**Results for crystals of space group R3m: minimum optical phonon frequency, elastic constant C13 and elastic constant C33**

Calculated minimum optical phonon frequency, elastic constant C13 and elastic constant C33 for 6 crystals of space group R3m are given in the table. The calculations used SevenNet-0 as implemented in SevenNet.

```
crystal	min. optical phonon at Γ (cm⁻¹)	C13 (GPa)	C33 (GPa)
SmYO2F2	109.00	81	172
HfTiC	186.13	79	164
AlB4Sb4N	45.80	50	138
MgZn4S5	46.37	41	116
Al2Ga5Sb4As3	24.36	31	79
BaSnO2	72.84	32	59
```

- Al2Ga5Sb4As3 shows the lowest minimum optical phonon frequency (24.36 cm⁻¹), and HfTiC the highest (186.13 cm⁻¹).
- On the whole, the minimum optical phonon frequency follows the elastic constant C13: where the elastic constant C13 is higher, the minimum optical phonon frequency is usually higher too.
- An exception is AlB4Sb4N: its elastic constant C13 (50 GPa) is higher than that of BaSnO2 (32 GPa), yet its minimum optical phonon frequency (45.80 cm⁻¹) is lower than that of BaSnO2 (72.84 cm⁻¹).